# Computed substitution energy and change in volume per atom of antimony-doped crystals

This table covers 12 antimony-doped crystals. Their substitution energy and change in volume per atom were obtained from calculations with PBEsol in the unnamed code.

\begin{tabular}{lrrrr}
\hline
crystal & crystal structure & defect & substitution energy (eV) & change in volume (\%) \\
\hline
Pd2Pt2SiGe & Cm & Sb-doped, cell of 36 atoms & 1.7 & 2.2 \\
Bi & R-3m & Sb-doped, cell of 32 atoms & 0.0 & -0.4 \\
Co & fcc & Sb-doped, cell of 27 atoms & 0.4 & 2.6 \\
CoSi & P2\_13 & Sb-doped, cell of 32 atoms & 6.7 & 5.0 \\
AlAgSeS & R3m & Sb-doped, +3\% biaxial strain in the (0001) plane, cell of 28 atoms & 1.1 & 1.3 \\
KLaRu2O6 & Amm2 & Sb-doped, cell of 30 atoms & -1.2 & 1.8 \\
InN & wurtzite & Sb-doped, cell of 36 atoms & 2.6 & 4.9 \\
MoN & P6\_3mc & Sb-doped, cell of 32 atoms & 5.7 & 2.7 \\
HfMoAs2 & Imm2 & Sb-doped, cell of 36 atoms & 1.0 & 1.1 \\
Si2GeSn & P-6m2 & Sb-doped, cell of 32 atoms & 0.4 & 0.2 \\
PbO2 & Pbcn & Sb-doped, cell of 24 atoms & -2.6 & -0.6 \\
ZnS & P6\_3mc & Sb-doped, cell of 32 atoms & 3.1 & 2.4 \\
\hline
\end{tabular}

Crystals with a higher substitution energy generally have a larger change in volume per atom as well. Take Sb-doped AlAgSeS and Sb-doped Co. The substitution energy of Sb-doped AlAgSeS is higher, 1.1 eV against 0.4 eV, but its change in volume per atom, 1.3 %, is smaller than that of Sb-doped Co, 2.6 %. The defects are neutral, and their energies refer to atoms exchanged with the pure elements.